# Results for crystals that contain selenium: density and mean nearest-neighbour distance

This table contains density and mean nearest-neighbour distance of 16 crystals that contain selenium. The values come from LDA calculations run in VASP.

| crystal | structure | density (g/cm³) | mean nearest-neighbour distance (Å) |
|---|---|---|---|
| Pb3TeSe2 | P-3m1 | 8.58 | 3.06 |
| CoSe | NiAs type | 8.41 | 2.40 |
| Hg8Te4SeS3 | P3m1 | 8.04 | 2.61 |
| SnPbSe2 | R-3m | 7.53 | 2.97 |
| Hg2GeSe4 | I-4 | 7.44 | 2.46 |
| Hf3SnSe8 | C2/m | 7.42 | 2.60 |
| Sn3PbTe2Se2 | I4/mmm | 7.08 | 3.05 |
| CuSe2 | Pa-3 | 6.84 | 2.41 |
| GeSe | rock salt | 5.95 | 2.77 |
| GaIn3Te2Se2 | P3m1 | 5.78 | 2.64 |
| ZnCdSeS | R3m | 5.25 | 2.38 |
| YNbSiGeSe8 | I-4m2 | 5.12 | 2.39 |
| ZrSeS | R3m | 5.05 | 2.59 |
| CsRb3WSeO6 | P3 | 4.70 | 2.11 |
| MgCdSe2 | P3m1 | 4.64 | 2.57 |
| K2Se | antifluorite | 2.51 | 3.23 |

In this table, mean nearest-neighbour distance and density appear unrelated. With almost equal mean nearest-neighbour distance values, 2.40 Å for CoSe and 2.38 Å for ZnCdSeS, the two differ clearly in density: 8.41 g/cm³ against 5.25 g/cm³. Averaged over the 3 entries that contain lead, the density is 7.73 g/cm³, compared with 5.93 g/cm³ for the rest.